## Calculated values of mean nearest-neighbour distance, Debye temperature and elastic constant C12 for crystals of two elements

Calculations with PET-OMAD-S, carried out in UPET, gave the mean nearest-neighbour distance, Debye temperature and elastic constant C12 of 13 crystals of two elements shown in the table.

```json
[
  {"crystal": "RbF", "structure": "rock salt", "mean nearest-neighbour distance (Å)": 2.81, "elastic Debye temperature (K)": 230.3, "C12 (GPa)": 13.4},
  {"crystal": "NaGe3", "structure": "Cu3Au type", "mean nearest-neighbour distance (Å)": 2.98, "elastic Debye temperature (K)": 242.2, "C12 (GPa)": 40.6},
  {"crystal": "Mg3Sb", "structure": "Cu3Au type", "mean nearest-neighbour distance (Å)": 3.17, "elastic Debye temperature (K)": 197.8, "C12 (GPa)": 40.6},
  {"crystal": "TiAs", "structure": "rock salt", "mean nearest-neighbour distance (Å)": 2.56, "elastic Debye temperature (K)": 422.9, "C12 (GPa)": 40.7},
  {"crystal": "SrZn5", "structure": "P6/mmm", "mean nearest-neighbour distance (Å)": 2.70, "elastic Debye temperature (K)": 291.8, "C12 (GPa)": 41.5},
  {"crystal": "LuB2", "structure": "P6/mmm", "mean nearest-neighbour distance (Å)": 2.10, "elastic Debye temperature (K)": 545.5, "C12 (GPa)": 51.6},
  {"crystal": "TiS", "structure": "NiAs type", "mean nearest-neighbour distance (Å)": 2.45, "elastic Debye temperature (K)": 646.1, "C12 (GPa)": 61.5},
  {"crystal": "MgCu3", "structure": "R-3m", "mean nearest-neighbour distance (Å)": 2.55, "elastic Debye temperature (K)": 302.1, "C12 (GPa)": 70.3},
  {"crystal": "Cd7Pt3", "structure": "Im-3m", "mean nearest-neighbour distance (Å)": 2.75, "elastic Debye temperature (K)": 151.3, "C12 (GPa)": 73.7},
  {"crystal": "Ag3As", "structure": "Cu3Au type", "mean nearest-neighbour distance (Å)": 2.89, "elastic Debye temperature (K)": 221.3, "C12 (GPa)": 87.9},
  {"crystal": "TaC", "structure": "rock salt", "mean nearest-neighbour distance (Å)": 2.22, "elastic Debye temperature (K)": 488.4, "C12 (GPa)": 129.3},
  {"crystal": "Nb8In", "structure": "I4/mmm", "mean nearest-neighbour distance (Å)": 2.80, "elastic Debye temperature (K)": 217.4, "C12 (GPa)": 135.5},
  {"crystal": "BN", "structure": "zinc blende", "mean nearest-neighbour distance (Å)": 1.56, "elastic Debye temperature (K)": 1775.3, "C12 (GPa)": 191.6}
]
```

Among these crystals, the Debye temperature reached its maximum of 1775.3 K for BN and its minimum of 151.3 K for Cd7Pt3. Crystals with a larger mean nearest-neighbour distance generally had a lower Debye temperature, although the trend was not strict. The trend was broken by NaGe3 and Cd7Pt3: although the mean nearest-neighbour distance was larger for NaGe3 (2.98 Å) than for Cd7Pt3 (2.75 Å), the Debye temperature of NaGe3 was higher, at 242.2 K against 151.3 K.